For 13 crystals that contain zinc, transverse speed of sound, Poisson's ratio, shear modulus and volume per atom were calculated with PBEsol using VASP 6.6.1. The results are listed below.

```
crystal	structure	transverse speed of sound (km/s)	Poisson's ratio	shear modulus (GPa)	volume per atom (Å³)
ZnAg	P4/mmm	1.58	0.4028	24	15.17
ZnHg3S4	P-43m	1.66	0.3649	19	23.78
ZnHgSe2	R3m	1.67	0.3463	19	25.57
ZnAg	R-3m	1.80	0.3752	30	15.38
Mg3Zn3Te5Se	P31m	1.85	0.3382	16	29.47
ZnCd4Se2S3	Imm2	1.91	0.3577	19	24.81
ZnGaAgSe3	Cm	1.96	0.3422	22	23.71
Mg3Zn3Te2Se4	Cm	2.00	0.3421	18	26.21
NaZnAs	P4/nmm	2.28	0.2667	24	19.96
MgZnCdS3	C222_1	2.40	0.3518	22	22.06
ZnAlSbSe	R3m	2.41	0.2866	27	25.96
Zn3CdO4	Pm-3m	2.89	0.3441	60	10.75
MgZnO2	I4_1/amd	4.22	0.2704	94	9.55
```

Of all entries, MgZnO2 shows the highest transverse speed of sound and ZnAg (P4/mmm) the lowest: 4.22 km/s against 1.58 km/s. In most pairs of crystals, the one with the higher Poisson's ratio has the lower transverse speed of sound. The tendency does not hold for MgZnCdS3 and Mg3Zn3Te5Se. With Poisson's ratio values of 0.3518 and 0.3382, the transverse speed of sound of MgZnCdS3 is higher: 2.40 km/s against 1.85 km/s. A similar Poisson's ratio does not mean a similar transverse speed of sound: ZnHgSe2 and Zn3CdO4 have 0.3463 and 0.3441, but 1.67 km/s and 2.89 km/s.